### Selected point defects in crystals that contain chromium and their calculated defect formation energy and maximum atomic spin moment

For 7 point defects in crystals that contain chromium, the defect formation energy and maximum atomic spin moment given here were obtained from calculations with PBEsol, performed in VASP.

| crystal | crystal structure | defect | defect formation energy (eV) | max. spin moment of an atom (μB) |
|---|---|---|---|---|
| Li3CrO4 | Pmn2_1 | Li-on-Cr antisite, cell of 32 atoms | 5.58 | 0.544 |
| CrW2MoN4 | Cm | W vacancy (site 2 of 2), cell of 23 atoms | −0.54 | 1.383 |
| CrWO4 | P-42_1m | Li interstitial, cell of 25 atoms | −0.95 | 1.575 |
| CrSb2 | I4/mcm | Sb-on-Cr antisite, cell of 24 atoms | 1.72 | 2.216 |
| MnCrO4 | Cmmm | Mn vacancy, cell of 23 atoms | 6.33 | 2.440 |
| Cr2CuS4 | spinel | Cu vacancy, cell of 27 atoms | 1.18 | 2.574 |
| Cr4InAgSe8 | F-43m | Ag-on-Cr antisite, cell of 28 atoms | 1.73 | 2.927 |

Within this table, the maximum atomic spin moment and the defect formation energy show no clear relation to each other. The defect formation energy ranges from −0.95 eV for the Li interstitial in CrWO4 to 6.33 eV for the Mn vacancy in MnCrO4. Among the crystals in the table, 3 contain oxygen. Their mean defect formation energy is 3.65 eV, compared with 1.02 eV for the remainder. The defects are neutral, and their energies correspond to the exchange of atoms with the elements in their pure form.